**Scandium-doped crystals: calculated change in volume per atom and gap between filled and empty levels**

Listed below are the change in volume per atom and gap between filled and empty levels of 10 scandium-doped crystals. All values were calculated at the PBEsol level, with VASP 6.6.1 used throughout.

| crystal | crystal structure | defect | change in volume (%) | gap between filled and empty levels (eV) |
|---|---|---|---|---|
| CeZr3O8 | Amm2 | Sc-doped, cell of 24 atoms | -0.3 | 0.00 |
| BaH2 | Pnma | Sc-doped, cell of 24 atoms | -8.2 | 0.00 |
| AlGaInP3 | P3m1 | Sc-doped, cell of 24 atoms | -0.2 | 1.36 |
| TaNb3Al4O16 | Immm | Sc-doped, cell of 24 atoms | 3.4 | 1.76 |
| ZrMnF6 | Fm-3m | Sc-doped, cell of 32 atoms | -3.5 | 0.00 |
| La2O3 | Ia-3 | Sc-doped, cell of 40 atoms | -2.4 | 3.28 |
| LuYF6 | P2/m | Sc-doped, cell of 32 atoms | -2.2 | 6.06 |
| Si4SnC5 | P3m1 | Sc-doped, cell of 40 atoms | -0.7 | 0.00 |
| Cs2NaYF6 | Fm-3m | Sc-doped, cell of 40 atoms | -1.6 | 7.12 |
| TiPtSn | half-Heusler | Sc-doped, cell of 24 atoms | 1.1 | 0.00 |

When the crystals are divided according to whether they contain fluorine, mean gaps between filled and empty levels of 4.39 eV (for the 3 that do) and 0.91 eV (for the others) are found. Within this table, the change in volume per atom shows no recognisable trend with the gap between filled and empty levels.